**The defect formation energy and outward shift of the neighbours of point defects in crystals that contain silicon**

Using UPET 0.3.1 at the PET-OMAD-S level, we obtain the defect formation energy and outward shift of the neighbours for 10 point defects in crystals that contain silicon. The table below summarizes them.

```
crystal     crystal structure                                                                                              defect  defect formation energy (eV)  mean outward shift of neighbours (Å)
TiTaSi4                  Amm2                                                                 Si-on-Ti antisite, cell of 30 atoms                           3.9                                -0.005
Si3Ge                    Pmm2                          Si-on-Ge antisite, +1% biaxial strain in the (100) plane, cell of 32 atoms                           0.0                                -0.036
SiGe3                     R3m                                         Si-on-Ge antisite (next to 3 Ge and 1 Si), cell of 28 atoms                           0.0                                -0.039
Zr2TiPtSi4                 Pm                                                                        Ti vacancy, cell of 31 atoms                           2.2                                -0.037
Si4GeSn                   P-1                                                                        Sn vacancy, cell of 35 atoms                           3.0                                -0.538
Si4Ge2SnC3               P3m1                                                    C-on-Ge antisite (site 1 of 2), cell of 30 atoms                          -0.8                                -0.339
SiGe7                      Cm                                                          Ge vacancy (site 5 of 7), cell of 31 atoms                           2.3                                -0.325
SiGe                     Imm2  Si-on-Ge antisite (next to 2 Ge and 2 Si), −1% biaxial strain in the (001) plane, cell of 32 atoms                           0.0                                -0.033
TiPtSi2                    Pm                                                Pt vacancy (next to 4 Pt and 6 Si), cell of 31 atoms                           2.0                                -0.076
TiSiC2                 P6_3mc                                                 C vacancy (next to 3 Si and 1 Ti), cell of 31 atoms                           1.0                                 0.043
```

In this table the defect formation energy and the outward shift of the neighbours show no clear relation. Averaged over the 6 crystals that contain germanium, the outward shift of the neighbours is -0.218 Å. For the rest of the table it is -0.019 Å. The defect energies refer to neutral defects, with atoms exchanged against the pure elements.